### Values of defect formation energy and maximum shift of a host atom obtained for point defects in crystals that contain tellurium

The table below lists the defect formation energy and maximum shift of a host atom of 14 point defects in crystals that contain tellurium, as calculated with PET-OMat-S in UPET.

```
crystal,crystal structure,defect,defect formation energy (eV),max. shift of a host atom (Å)
AgInTe2,R-3m,"Te-on-Ag antisite, cell of 28 atoms",0.27,0.117
Cd2TeSe,R3m,"Se-on-Te antisite, cell of 28 atoms",-0.36,0.133
Cu3TeS3Cl,R3m,"Cu vacancy, cell of 31 atoms",0.35,0.139
Zn4Te2SeS,Amm2,"Zn vacancy (next to 2 S and 2 Te), cell of 31 atoms",2.11,0.149
Bi2Sb2Te3Se3,–,"Te-on-Se antisite (next to 3 Bi and 3 Sb), sheet, cell of 20 atoms",0.35,0.158
CdPbTeSe,R3m,"Pb vacancy, cell of 27 atoms",1.54,0.209
SnPbTe2,R-3m,"Sn-on-Te antisite, cell of 28 atoms",1.53,0.215
Cd4Te2SeS,R3m,"Cd interstitial, cell of 33 atoms",1.53,0.245
NiSbTe4,P2/m,"Ni vacancy, cell of 23 atoms",0.83,0.352
Rb2MnTe2,Ibam,"Mn vacancy, cell of 29 atoms",1.00,0.459
GaTe,–,"Ga vacancy (site 3 of 3), sheet, cell of 35 atoms",1.50,0.678
Sc2GeTe3Se,Imm2,"Se vacancy, cell of 34 atoms",2.10,0.846
Mo4Te6SeS,–,"Te-on-Mo antisite (next to 2 Mo, 1 Se and 5 Te), sheet, cell of 24 atoms",2.87,1.105
ZnCu2GeTe4,I-4,"Ar interstitial, +0.8% biaxial strain in the (001) plane, cell of 41 atoms",3.13,1.563
```

Crystals with a larger maximum shift of a host atom tended to have a higher defect formation energy as well. One exception was the Mn vacancy in Rb2MnTe2, whose maximum shift of a host atom of 0.459 Å was larger than the 0.149 Å of the Zn vacancy in Zn4Te2SeS, while its defect formation energy, 1.00 eV, was lower than that of the Zn vacancy in Zn4Te2SeS, 2.11 eV. The tendency was likewise broken by the Ni vacancy in NiSbTe4 relative to the Pb vacancy in CdPbTeSe. With 0.352 Å, the maximum shift of a host atom of the Ni vacancy in NiSbTe4 was larger than the 0.209 Å of the Pb vacancy in CdPbTeSe, whereas the defect formation energy of the Ni vacancy in NiSbTe4 was lower, at 0.83 eV compared with 1.54 eV. The largest maximum shift of a host atom in the table was that of the Ar interstitial in ZnCu2GeTe4 (1.563 Å), and the smallest was that of the Te-on-Ag antisite in AgInTe2 (0.117 Å).

All defects were treated as neutral, and their energies referred to atoms exchanged with the pure elements.